# Notes on crystals that contain manganese: maximum atomic spin moment and density

The table lists 21 crystals that contain manganese with their maximum atomic spin moment and density. All values were calculated with PBE in VASP 6.6.1.

| crystal | max. spin moment of an atom (μB) | density (g/cm³) |
|---|---|---|
| Mn2TeSe (P-4m2) | 4.35 | 4.525 |
| MnCdTeSe (I-4m2) | 4.29 | 5.055 |
| MnInF4 (P-43m) | 4.26 | 3.591 |
| MnZnPd2 (Pmmm) | 3.90 | 9.380 |
| MnPdPt2 (P4mm) | 3.81 | 15.064 |
| Mn4Fe3CoPt4 (Pmm2) | 3.54 | 12.154 |
| MnPtGe (P6_3/mmc) | 3.53 | 11.733 |
| MnFe4Pd2Pt (Pmmm) | 3.49 | 10.351 |
| MnCu3 (P4/mmm) | 3.45 | 8.108 |
| MnCuPb2O4 (P4/mmm) | 3.40 | 8.247 |
| MnFeNi9Pt (P4mm) | 3.38 | 9.953 |
| MnNiSb2 (P-3m1) | 2.96 | 7.913 |
| BaMn2PbO6 (P-6m2) | 2.72 | 6.711 |
| Mn2BrN (R-3m) | 2.71 | 6.210 |
| MgMn6Ga3As3 (P-6m2) | 2.23 | 6.942 |
| Mn4AlInC2 (P-6m2) | 2.20 | 6.706 |
| Mn2Al3InCo2 (Fmmm) | 1.95 | 6.652 |
| MnGa4 (Im-3m) | 1.26 | 6.276 |
| MnMoN (Imma) | 1.07 | 8.222 |
| Mn3AsC (Pm-3m) | 1.03 | 7.575 |
| Mn4AlGaB4 (C2/m) | 0.46 | 6.522 |

Among these crystals, the density of MnPdPt2 is highest, namely 15.064 g/cm³. That of MnInF4 is lowest, namely 3.591 g/cm³. Here the density does not follow the maximum atomic spin moment in any clear way. Of the crystals listed, 5 contain platinum. Their mean density is 11.851 g/cm³. The mean for the remainder is 6.790 g/cm³.